Calculated refractive index and band gap for crystals that contain zinc

This page collects 16 crystals that contain zinc together with their refractive index and band gap, which we calculated with r2SCAN using the unnamed code.

```
crystal        structure  long-wavelength refractive index  band gap (eV)
Zn2Si2As3P            C2                              3.25            1.4
ZnTe         zinc blende                              2.80            1.8
ZnIn2SnO6             R3                              2.09            1.9
ZnSe            P4_2/mnm                              2.46            2.0
Zn2AlAgSeS3           Cm                              2.37            2.2
Zn3BeSe4           P-43m                              2.48            2.5
Zn2BeSe2S           P3m1                              2.42            2.5
ZnS                 P3m1                              2.33            2.7
Mg3ZnSe4           P-43m                              2.17            2.8
Zn4Si3GeN8            P1                              2.19            3.2
ZnGa2O4           spinel                              1.96            3.2
Zn3BeS4            P-43m                              2.31            3.4
Ba2ZnWO6           Fm-3m                              2.14            3.4
Mg2ZnC3N6           C2/m                              1.90            3.5
MgZn3F8             Immm                              1.51            4.9
HfZnF6               R-3                              1.48            6.9
```

Looking at the refractive index, the values span from 1.48 for HfZnF6 to 3.25 for Zn2Si2As3P. As a rule of thumb for this table, a larger band gap goes along with a lower refractive index, though not in every case. The tendency does not hold for ZnS and ZnIn2SnO6. Although the band gap of ZnS is larger (2.7 eV against 1.9 eV), its refractive index is higher than that of ZnIn2SnO6 (2.33 against 2.09).

Not every crystal here is necessarily one that can be made. Calculations of this kind do not settle that question, and some entries exist only on paper.